For 15 crystals of space group I4/mmm, the elastic constant C33, bulk modulus and elastic constant C11 were calculated with PET-OMat-S. The calculations were performed with UPET 0.3.1, and the results are collected in the table.

| crystal | C33 (GPa) | bulk modulus (GPa) | C11 (GPa) |
|---|---|---|---|
| ZnPb2Te2Se | 52 | 23 | 44.3 |
| MgPb2Te2Se | 81 | 33 | 58.5 |
| LaMn4Zn8 | 101 | 26 | 163.1 |
| TaAl2Ni | 152 | 139 | 165.2 |
| Cu8Ru | 176 | 154 | 233.5 |
| HfAgGe | 187 | 114 | 180.3 |
| Fe4Pd | 192 | 169 | 212.5 |
| CoNi2Cu2 | 223 | 177 | 306.1 |
| Co4RuSi10 | 226 | 164 | 244.8 |
| Mn2Al | 264 | 204 | 369.6 |
| NiMo2 | 266 | 217 | 288.9 |
| TaNiSi2 | 270 | 164 | 211.9 |
| Sc2InN3 | 284 | 179 | 364.5 |
| Ru8W | 406 | 288 | 529.4 |
| Ti2NbCN2 | 541 | 271 | 474.2 |

Of the crystals listed, Ru8W has the highest bulk modulus (288 GPa) and ZnPb2Te2Se the lowest bulk modulus (23 GPa). The elastic constants C11 and bulk moduli in the table are broadly correlated: crystals with a higher elastic constant C11 mostly show a higher bulk modulus. This trend is not followed by Sc2InN3 and NiMo2. For Sc2InN3, the elastic constant C11 is 364.5 GPa and the bulk modulus is 179 GPa, while for NiMo2 they are 288.9 GPa and 217 GPa. Thus the elastic constant C11 of Sc2InN3 is higher, but its bulk modulus is lower. LaMn4Zn8 and TaAl2Ni have nearly the same elastic constant C11 (163.1 GPa and 165.2 GPa), but their bulk moduli differ clearly (26 GPa and 139 GPa).